Computed surface energy, minimum direct gap and mean nearest-neighbour distance for films with (001) faces

Calculated with r2SCAN in VASP 6.6.1, the surface energy, minimum direct gap and mean nearest-neighbour distance of 9 films with (001) faces are collected in the table below.

| crystal | crystal structure | film | surface energy (J/m²) | minimum direct gap (eV) | mean nearest-neighbour distance (Å) |
|---|---|---|---|---|---|
| PbSe(001) | rock salt | 15.5 Å | 0.243 | 1.04 | 2.953 |
| Pb3Se2S(001) | Immm | 19.2 Å | 0.403 | 0.52 | 2.949 |
| InCl(001) | Cmcm | 6.7 Å | 0.160 | 2.41 | 2.779 |
| NaCl(001) | rock salt | 11.2 Å | 0.203 | 5.95 | 2.779 |
| MgZnO2(001) | I4_1/amd | 6.4 Å | 0.944 | 3.38 | 2.098 |
| ScGaO3(001) | Pnma | 7.5 Å | 1.670 | 3.42 | 1.965 |
| YVO4(001) | I4_1/a | 5.6 Å | 0.815 | 3.51 | 1.805 |
| Al4GeO8(001) | C2/m | 7.6 Å | 1.584 | 2.54 | 1.779 |
| Al2Ge2O7(001) | C2/c | 13.7 Å | 1.458 | 4.12 | 1.742 |

The mean nearest-neighbour distance ranges from 1.742 Å for Al2Ge2O7(001) to 2.953 Å for PbSe(001). Crystals with a higher surface energy mostly have a smaller mean nearest-neighbour distance. An exception is PbSe(001) against InCl(001): PbSe(001) has the higher surface energy of the two (0.243 J/m² against 0.160 J/m²), yet its mean nearest-neighbour distance of 2.953 Å is larger than that of InCl(001) (2.779 Å).